This table reports calculated lattice parameter a, Debye temperature, longitudinal speed of sound and shear modulus for 8 crystals with the rock-salt structure. The calculations used optB88-vdW in VASP 6.6.1.

| crystal | a (Å) | elastic Debye temperature (K) | longitudinal speed of sound (km/s) | shear modulus (GPa) |
|---|---|---|---|---|
| TiN | 4.245 | 924.27 | 9.998 | 190.32 |
| ScN | 4.505 | 895.41 | 9.933 | 161.64 |
| HfC | 4.648 | 543.13 | 6.245 | 185.84 |
| InN | 4.703 | 480.69 | 5.936 | 97.91 |
| HfB | 4.836 | 390.95 | 5.147 | 90.31 |
| ScBi | 6.014 | 228.47 | 3.679 | 33.37 |
| YBi | 6.315 | 214.86 | 3.575 | 33.06 |
| LaBi | 6.639 | 187.46 | 3.325 | 27.87 |

Ordered by Debye temperature, the crystals fall in exactly the reverse sequence of their order by lattice parameter a. For the 3 crystals that contain bismuth, the lattice parameter a averages 6.323 Å. The other crystals average 4.587 Å.